Listed below are the change in volume per atom and substitution energy of 7 gallium-doped crystals, as calculated using PBE+D3(BJ) and the VASP 6.6.1 code.

\begin{tabular}{lrrrr}
\hline
crystal & crystal structure & defect & change in volume (\%) & substitution energy (eV) \\
\hline
TiPb2S6 & P-3m1 & Ga-doped, cell of 36 atoms & -3.6 & -0.84 \\
TiSn2Se6 & P-3m1 & Ga-doped, cell of 36 atoms & -2.6 & 0.28 \\
GeSn3Se8 & P-3m1 & Ga-doped, cell of 36 atoms & -2.5 & 0.26 \\
SnO & P4/nmm & Ga-doped, cell of 32 atoms & -2.4 & 0.59 \\
W4Te3Se5 & P3m1 & Ga-doped, cell of 36 atoms & 1.0 & 2.73 \\
W4Se7S & P3m1 & Ga-doped, cell of 36 atoms & 1.2 & 3.60 \\
TiMoTe2S2 & P3m1 & Ga-doped, cell of 24 atoms & 2.4 & 2.23 \\
\hline
\end{tabular}

The change in volume per atom tends to be larger where the substitution energy is higher, although the trend is not strict. One departure from the trend involves Ga-doped TiSn2Se6 and Ga-doped GeSn3Se8: Ga-doped TiSn2Se6 has the higher substitution energy of the two (0.28 eV versus 0.26 eV) but the smaller change in volume per atom (−2.6 % versus −2.5 %). Separating the 3 crystals that contain tin from the others gives mean values of the substitution energy of 0.38 eV and 1.93 eV, respectively.

All defects are neutral, and their energies refer to the exchange of atoms with the pure elements.